### Crystals that contain hafnium: density of states near the Fermi level, Fermi velocity and formation energy

For 7 crystals that contain hafnium, density of states near the Fermi level, Fermi velocity and formation energy as calculated with PBEsol using VASP 6.6.1. Mean atomic mass: from the formula, not from the calculations.

| crystal | DOS within 0.2 eV of the Fermi level (states/eV per atom) | mean atomic mass (u) | mean Fermi velocity (×10⁵ m/s) | formation energy (eV/atom) |
|---|---|---|---|---|
| HfW (R-3m) | 1.30 | 181.17 | 4.78 | 0.43 |
| HfV3 (Cmmm) | 1.53 | 82.83 | 2.60 | 0.17 |
| ErHf (WC type) | 3.90 | 172.88 | 0.97 | 0.13 |
| HfFeCoNi (P4mm) | 0.96 | 87.99 | 2.23 | −0.16 |
| HfCrCN (R3m) | 0.55 | 64.13 | 3.06 | −0.84 |
| HfTiSiN (R3m) | 0.55 | 67.11 | 4.71 | −1.19 |
| HfVN2 (R3m) | 0.65 | 64.36 | 2.61 | −1.25 |

Where mean atomic mass is higher, formation energy is mostly higher as well. ErHf and HfV3 go against this. ErHf has the higher mean atomic mass (172.88 u against 82.83 u) but a lower formation energy (0.13 eV/atom against 0.17 eV/atom).